We worked through 11 crystals of space group P-3m1 in VASP, computing the longitudinal speed of sound, c-axis thermal expansion coefficient at 300 K and elastic constant C11 of each with PBEsol, and the results went into the table below.

```
crystal	longitudinal speed of sound (km/s)	c-axis thermal expansion coefficient at 300 K (×10⁻⁶/K)	C11 (GPa)
Zr2TaC2N	7.53	6.55	520
BaMg2Sb2	4.05	16.54	75
SrZn2P2	5.28	15.77	147
Sc2InN3	7.93	9.35	401
CaMg2As2	5.49	17.79	108
CdPb2Se3	3.37	23.41	89
WMoC2	7.61	2.67	595
Al2Ni	6.46	8.36	173
SrMg2As2	5.11	16.37	102
AgPt	4.14	12.88	324
La2SO2	5.50	10.01	175
```

Of all the crystals, Sc2InN3 had the highest longitudinal speed of sound, 7.93 km/s, and CdPb2Se3 had the lowest longitudinal speed of sound, 3.37 km/s. On the whole, c-axis thermal expansion coefficient at 300 K and longitudinal speed of sound pulled in opposite directions here. Where the c-axis thermal expansion coefficient at 300 K was larger, the longitudinal speed of sound was mostly lower. CaMg2As2 and AgPt were among the cases that broke the trend. With 17.79 ×10⁻⁶/K, CaMg2As2 had a c-axis thermal expansion coefficient at 300 K that was larger than the 12.88 ×10⁻⁶/K of AgPt, and still its longitudinal speed of sound of 5.49 km/s was higher than the 4.14 km/s of AgPt. Likewise, when we put Sc2InN3 next to Zr2TaC2N, Sc2InN3 had the larger c-axis thermal expansion coefficient at 300 K at 9.35 ×10⁻⁶/K compared with 6.55 ×10⁻⁶/K, but for longitudinal speed of sound it was the other way round from what the trend suggested, with 7.93 km/s for Sc2InN3 being higher than 7.53 km/s for Zr2TaC2N.